The table collects the calculated band gap, ionisation energy and electron affinity of 7 sheets that contain oxygen, obtained with PBE as implemented in ABINIT.

| crystal | band gap (eV) | ionisation energy (eV) | electron affinity (eV) |
|---|---|---|---|
| GeSnO2 | 2.9 | 5.349 | 2.5 |
| GePbO2 | 2.4 | 4.585 | 2.2 |
| SrGeO2 | 2.3 | 3.298 | 1.0 |
| GeO | 2.1 | 5.454 | 3.3 |
| BaGeO2 | 2.0 | 2.970 | 0.9 |
| PtO2 | 1.6 | 7.038 | 5.4 |
| PbO2 | 1.2 | 8.075 | 6.8 |

The ranking by electron affinity coincides without exception with the ranking by ionisation energy. Values of the ionisation energy range from 2.970 eV for BaGeO2 to 8.075 eV for PbO2.